# Results for crystals that contain tin: density, Poisson's ratio and shear modulus

This table holds calculated density, Poisson's ratio and shear modulus for 9 crystals that contain tin. The calculations used r2SCAN and were run in the unnamed plane-wave code.

| crystal | structure | density (g/cm³) | Poisson's ratio | shear modulus (GPa) |
|---|---|---|---|---|
| Si7Ge4Sn | Cm | 3.809 | 0.21 | 58 |
| SiSn | P2_1 | 5.033 | 0.19 | 42 |
| SnS | rock salt | 5.118 | 0.27 | 32 |
| SiGe4Sn3 | P-43m | 5.245 | 0.22 | 41 |
| SiSn5 | P-3m1 | 5.277 | 0.25 | 28 |
| CuSnPF | P4/mmm | 5.609 | 0.28 | 39 |
| Ag2HgSnTe3S | Cc | 6.267 | 0.36 | 13 |
| GeSnO4 | Cmmm | 6.624 | 0.28 | 118 |
| SnPb5O8 | P4_22_12 | 8.373 | 0.39 | 12 |

The Poisson's ratio and the density tend to increase together in this table. The tendency does not hold for Si7Ge4Sn and SiSn. Here Si7Ge4Sn has the higher Poisson's ratio, 0.21 against 0.19, but a lower density, 3.809 g/cm³ against 5.033 g/cm³. Averaged over the 4 crystals that contain silicon, the density is 4.841 g/cm³. Over the remaining crystals it is 6.398 g/cm³. For SnPb5O8 the density is 8.373 g/cm³, the highest value here. For Si7Ge4Sn it is 3.809 g/cm³, the lowest value.